### Films with (001) faces, calculated work function and density of states near the Fermi level

VASP calculations with PBEsol gave the work function and density of states near the Fermi level of the 13 films with (001) faces set out in the table.

```
crystal          crystal structure                     film  work function (eV)  DOS within 0.2 eV of the Fermi level (states/eV per atom)
K(001)                           –    8 Å, K at the surface               2.136                                                       0.90
NaLi3HN(001)                     –  10 Å, Na at the surface               2.414                                                       0.33
LuS(001)                 rock salt                   13.3 Å               2.522                                                       0.38
Sr2CrO4(001)                I4/mmm                   18.8 Å               2.543                                                       0.39
Li9Al4(001)                   C2/m                   10.3 Å               2.890                                                       0.31
Mn2CdO3(001)                     –   7 Å, Mn at the surface               4.010                                                       0.07
Hf2Cu(001)                  I4/mmm                   11.0 Å               4.079                                                       1.70
Ti4ZnAs4Se(001)             I4/mmm                    7.6 Å               4.153                                                       0.95
Au3Sn8Sb4(001)                   –  10 Å, Sb at the surface               4.286                                                       0.35
Ag2Au3(001)                   Immm                   14.3 Å               4.315                                                       0.27
Pt2SiGe(001)                P2_1/c                   11.0 Å               4.940                                                       0.35
Pd2Pt3(001)                   C2/m                    8.7 Å               5.020                                                       1.75
CoP(001)                      Pnma                    8.2 Å               5.125                                                       0.36
```

For work function, the extremes are CoP(001) at 5.125 eV and K(001) at 2.136 eV, the former being the largest and the latter the smallest in the set. No obvious pattern links the work function of these crystals to their density of states near the Fermi level. With a work function of 4.940 eV, Pt2SiGe(001) is very near Pd2Pt3(001) at 5.020 eV. The density of states near the Fermi level is another matter: 0.35 states/eV per atom against 1.75 states/eV per atom.